Using VASP 6.6.1 at the rSCAN level, the maximum atomic spin moment and gap between filled and empty levels were computed for 7 point defects in crystals that contain silicon, and the table below reports them. A prior relaxation with PBE provided the crystal structures on which these calculations are based.

```
crystal,crystal structure,defect,max. spin moment of an atom (μB),gap between filled and empty levels (eV)
Lu2TaNbSi4O16,P-4m2,"Si vacancy (site 1 of 3), cell of 23 atoms",0.89,1.025
SiGeO4,I-4,"In-doped, cell of 30 atoms",0.17,0.085
MgSiN2,Pna2_1,25% B,0.21,0.000
HfSi3O8,P2/m,6.25% N,0.52,0.338
HfSi2SnO8,Cmm2,"Cl-doped, cell of 24 atoms",0.39,0.000
HfSiO4,F-43m,"In-doped, cell of 24 atoms",0.10,0.000
SiO2,C222_1,25% Ga,0.30,0.101
```

For most pairs of crystals in the table, the one whose gap between filled and empty levels is larger also has the larger maximum atomic spin moment. One exception is In-doped SiGeO4 compared with Cl-doped HfSi2SnO8. Although the gap between filled and empty levels of In-doped SiGeO4 is larger, at 0.085 eV against 0.000 eV, its maximum atomic spin moment of 0.17 μB is smaller than the 0.39 μB of Cl-doped HfSi2SnO8.